Exercise: comparing Debye temperature, Poisson's ratio and maximum zone-centre phonon frequency without LO shift across crystals that contain antimony

The following table collects the Debye temperature, Poisson's ratio and maximum zone-centre phonon frequency without LO shift for 12 crystals that contain antimony. Every entry comes from a calculation with PET-OMat-S in UPET.

| crystal | structure | elastic Debye temperature (K) | Poisson's ratio | max. phonon at Γ, no LO shift (cm⁻¹) |
|---|---|---|---|---|
| LaFe2SbO6 | R3 | 391.1 | 0.299 | 642.0 |
| Co3Cu3Sb2 | Amm2 | 315.3 | 0.330 | 235.6 |
| ZnSiSbP | Pmm2 | 312.0 | 0.282 | 389.5 |
| GaAlSb2 | P-4m2 | 266.8 | 0.245 | 319.0 |
| CaRu4Sb12 | Im-3 | 258.8 | 0.301 | 209.7 |
| Ga5Sb4As | Cm | 255.8 | 0.235 | 231.5 |
| Ga2InSb2As | Imm2 | 237.1 | 0.258 | 232.5 |
| Ga2InSb3 | P6_3mc | 214.4 | 0.263 | 203.4 |
| Cu2BiSb | P-6m2 | 186.7 | 0.365 | 192.9 |
| In4BSb5 | R3m | 183.8 | 0.322 | 501.2 |
| In5Sb4As | R3m | 182.8 | 0.310 | 193.5 |
| Sb2Te2Se | Pm | 116.9 | 0.263 | 180.2 |

If we sort by Poisson's ratio, Cu2BiSb comes out on top with 0.365 and Ga5Sb4As ends up last with 0.235. In this set of crystals, knowing the Debye temperature tells us little about the Poisson's ratio.